The table lists the maximum zone-centre phonon frequency without LO shift, mean nearest-neighbour distance and minimum optical phonon frequency of 7 crystals of space group P4/mmm that contain tin, calculated with SevenNet-l3i5 in SevenNet 0.13.0.

| crystal | max. phonon at Γ, no LO shift (cm⁻¹) | mean nearest-neighbour distance (Å) | min. optical phonon at Γ (cm⁻¹) |
|---|---|---|---|
| TaInSn2O6 | 764.24 | 2.1662 | -209.81 |
| Ti2SnPb3O9 | 728.50 | 2.1500 | -204.25 |
| TaGaSn2O6 | 727.57 | 2.1245 | -162.53 |
| TaAlSn2O6 | 720.59 | 2.0901 | -127.22 |
| BaRu2SnO6 | 574.62 | 2.1552 | -56.86 |
| NiPd2Sn | 206.95 | 2.7962 | 96.04 |
| Y6SnPb | 136.67 | 3.4043 | 54.69 |

The minimum optical phonon frequency ranges from -209.81 cm⁻¹ for TaInSn2O6 to 96.04 cm⁻¹ for NiPd2Sn. The maximum zone-centre phonon frequency without LO shift and the minimum optical phonon frequency tend to move in opposite directions. Where the maximum zone-centre phonon frequency without LO shift is higher, the minimum optical phonon frequency is mostly lower. Compare NiPd2Sn and Y6SnPb. The maximum zone-centre phonon frequency without LO shift is 206.95 cm⁻¹ for NiPd2Sn and 136.67 cm⁻¹ for Y6SnPb, and the minimum optical phonon frequency is 96.04 cm⁻¹ for NiPd2Sn and 54.69 cm⁻¹ for Y6SnPb. The crystal with the higher maximum zone-centre phonon frequency without LO shift thus has the higher minimum optical phonon frequency, against the tendency. Averaged over the 3 crystals that contain tantalum, the minimum optical phonon frequency is -166.52 cm⁻¹. Over the remaining crystals it is -27.59 cm⁻¹. Negative entries in the phonon frequency table represent imaginary frequencies. Where these occur, the structure is dynamically unstable as given.